Calculated formation energy, density and mean nearest-neighbour distance of crystals that contain zinc

For this screening we calculated the formation energy, density and mean nearest-neighbour distance of 8 crystals that contain zinc using PET-OMat-S as implemented in UPET 0.3.1, and the results are collected in the table.

| crystal | structure | formation energy (eV/atom) | density (g/cm³) | mean nearest-neighbour distance (Å) |
|---|---|---|---|---|
| Zn2CrFe | P4/mmm | 0.206 | 7.3 | 2.59 |
| BaZn2Ni | R3m | −0.205 | 5.9 | 2.68 |
| Zn2SbBr | R-3m | −0.173 | 5.7 | 2.83 |
| ZnCu2SnTeSe2S | P1 | −0.360 | 5.4 | 2.41 |
| ZnCu2SnSe3S | P1 | −0.410 | 5.2 | 2.38 |
| Zn3CdSe4 | P-43m | −0.677 | 5.2 | 2.52 |
| Zn2SeS | Pmc2_1 | −0.757 | 4.6 | 2.39 |
| ZnAlCdAgS4 | I-4 | −0.751 | 4.1 | 2.36 |

The density spans from 4.1 g/cm³ for ZnAlCdAgS4 up to 7.3 g/cm³ for Zn2CrFe. There is a general tendency for a higher formation energy to come with a higher density, with some exceptions.

An exception to this trend shows up with BaZn2Ni and Zn2SbBr. Although BaZn2Ni has the higher density of the two (5.9 g/cm³ against 5.7 g/cm³), its formation energy is lower, at −0.205 eV/atom against −0.173 eV/atom. Of all the crystals, 4 contain sulfur. Their mean density is 4.8 g/cm³, against 6.0 g/cm³ for the remaining ones.

Whether all of these crystals can be made is not something calculations of this kind can answer. Some exist only on paper.